Net spin moments per atom for crystals of four elements

Calculated values of net spin moments per atom are reported here for 12 crystals of four elements. They were obtained with Quantum ESPRESSO at the PBEsol level. Structural relaxation had been carried out with PBE before the present calculations. We note that the mean atomic mass follows from the composition and was not computed.

| crystal | mean atomic mass (u) | net moment per atom (μB) |
|---|---|---|
| La2AlCo2As (P4mm) | 83 | 0.15 |
| ZrHfV2O8 (C222) | 42 | 0.17 |
| LaIrPb2O6 (R-3) | 84 | 0.15 |
| Ba2NbFeO6 (Pmm2) | 52 | 0.43 |
| HfTi2VO8 (Cm) | 38 | 0.08 |
| MgCr4FeO8 (Imm2) | 30 | 0.29 |
| TaV2MoO8 (Cmmm) | 42 | 0.38 |
| VMnAlC (P3m1) | 36 | 0.38 |
| LiMoP2O8 (P2_1/c) | 24 | 0.08 |
| BaHfFe2O6 (R3) | 52 | 0.00 |
| Ca2TaVO6 (P4/mmm) | 41 | 0.18 |
| MgMnNi4Sn2 (P4/mmm) | 69 | 0.50 |

The mean atomic mass and the net spin moment per atom do not appear to be correlated in any obvious way for these crystals. MgMnNi4Sn2 shows the largest net spin moment per atom of all entries, 0.50 μB. At the other end of the range lies BaHfFe2O6, with 0.00 μB.